Crystals of space group P4/mmm, calculated density and mean nearest-neighbour distance

Below are density and mean nearest-neighbour distance of 16 crystals of space group P4/mmm. We calculated them with Quantum ESPRESSO at the LDA level. The column for mean atomic mass comes from the formula alone.

\begin{tabular}{lrrr}
\hline
crystal & density (g/cm³) & mean nearest-neighbour distance (Å) & mean atomic mass (u) \\
\hline
La2AsP & 5.89 & 3.002 & 95.93 \\
La2TeS & 6.42 & 3.046 & 109.37 \\
BaPbSe2 & 6.72 & 3.141 & 125.62 \\
Ba2ZrTiO6 & 6.37 & 2.159 & 50.97 \\
La2ScFeSe6 & 6.22 & 2.564 & 85.24 \\
LaPbTe2 & 7.66 & 3.186 & 150.33 \\
KLaTi2O6 & 5.35 & 2.072 & 36.97 \\
Ba2HfTiO6 & 7.54 & 2.156 & 59.70 \\
RbCu4S3 & 5.47 & 2.406 & 54.48 \\
CaMgF4 & 3.50 & 2.178 & 23.40 \\
TiSiCN & 4.71 & 2.056 & 25.49 \\
ScAlRh2 & 8.14 & 2.642 & 69.44 \\
NbW3 & 16.98 & 2.735 & 161.11 \\
KNaH2 & 1.56 & 2.572 & 16.03 \\
BaZrAl2O6 & 6.17 & 1.982 & 37.85 \\
Ca2TiNbO6 & 4.48 & 2.068 & 31.69 \\
\hline
\end{tabular}

LaPbTe2 has the largest mean nearest-neighbour distance here (3.186 Å). BaZrAl2O6 has the smallest (1.982 Å). Where the mean atomic mass is higher, the mean nearest-neighbour distance is usually larger too. Compare Ba2HfTiO6 (mean atomic mass 59.70 u, mean nearest-neighbour distance 2.156 Å) with KNaH2 (mean atomic mass 16.03 u, mean nearest-neighbour distance 2.572 Å). Here the crystal with the higher mean atomic mass has the smaller mean nearest-neighbour distance.

Whether each of these crystals can be made is an open question here. These calculations do not answer it. Some have never been made.